Listed below are 11 crystals of space group P4/mmm with their mean nearest-neighbour distance and density, as obtained from MACE-MPA-0+D3(BJ) calculations in MACE 0.3.16. The mean atomic mass is not a calculated result. It follows from the chemical formula.

| crystal | mean atomic mass (u) | mean nearest-neighbour distance (Å) | density (g/cm³) |
|---|---|---|---|
| BaCaZr2O6 | 45.59 | 2.25 | 5.162 |
| CaHf2PbO6 | 70.03 | 2.22 | 8.383 |
| Sr2HfTiO6 | 49.76 | 2.14 | 6.335 |
| Na2Si2O5 | 20.24 | 1.88 | 3.479 |
| Ca2TiSiO6 | 25.21 | 1.97 | 4.025 |
| BaCaTi2O6 | 36.91 | 2.13 | 5.024 |
| Sr2HfSnO6 | 56.84 | 2.21 | 6.863 |
| YSb2BrO4 | 59.54 | 2.34 | 6.225 |
| BaSr2Sn3O9 | 54.18 | 2.22 | 6.489 |
| SrHfAl2O6 | 41.61 | 1.98 | 6.858 |
| BaCaHf2O6 | 63.04 | 2.23 | 7.418 |

Crystals with a higher mean atomic mass tend to have a higher density. An exception is YSb2BrO4: its mean atomic mass is higher than that of SrHfAl2O6 (59.54 u against 41.61 u), but its density is lower (6.225 g/cm³ against 6.858 g/cm³). Density is mean atomic mass over volume per atom. YSb2BrO4 has the heavier atoms, but they take up more room (15.88 Å³ against 10.07 Å³ for SrHfAl2O6), so YSb2BrO4 is less dense.

These results do not indicate whether every crystal listed can be made. Some of them exist only on paper.